Calculated minimum direct gap and electron affinity for films that contain carbon

Below are 9 films that contain carbon. For each, the table gives minimum direct gap and electron affinity as calculated with PBEsol in VASP. Geometries were not relaxed here. They were taken from a relaxation with PBE.

```
crystal          crystal structure             film  minimum direct gap (eV)  electron affinity (eV)
SiC(10-10)                wurtzite  8.0 Å, H-capped                      3.0                     2.1
SnC(11-20)                wurtzite  7.2 Å, H-capped                      2.4                     2.3
Sc2SeC(11-20)                 R-3m            3.5 Å                      1.6                     2.8
Al2CS(11-20)                   R3m            6.9 Å                      1.1                     3.8
Si2Ge2SnC(100)                Imm2            3.8 Å                      1.1                     4.1
Si2GeC(11-20)                  R3m            3.4 Å                      0.9                     4.3
Si5Ge2C(100)                   I-4            5.3 Å                      0.8                     4.3
BaCd2TeC(11-20)               P3m1            6.6 Å                      0.7                     3.5
Al2TeC(11-20)                  R3m            9.2 Å                      0.6                     4.0
```

Electron affinity and minimum direct gap tend to move in opposite directions. Where the electron affinity is larger, the minimum direct gap is mostly smaller. An example that breaks the trend is Si2Ge2SnC(100), whose electron affinity of 4.1 eV is larger than the 3.5 eV of BaCd2TeC(11-20), but whose minimum direct gap of 1.1 eV is larger than the 0.7 eV of BaCd2TeC(11-20). The largest minimum direct gap is that of SiC(10-10), at 3.0 eV. The smallest minimum direct gap is that of Al2TeC(11-20), at 0.6 eV.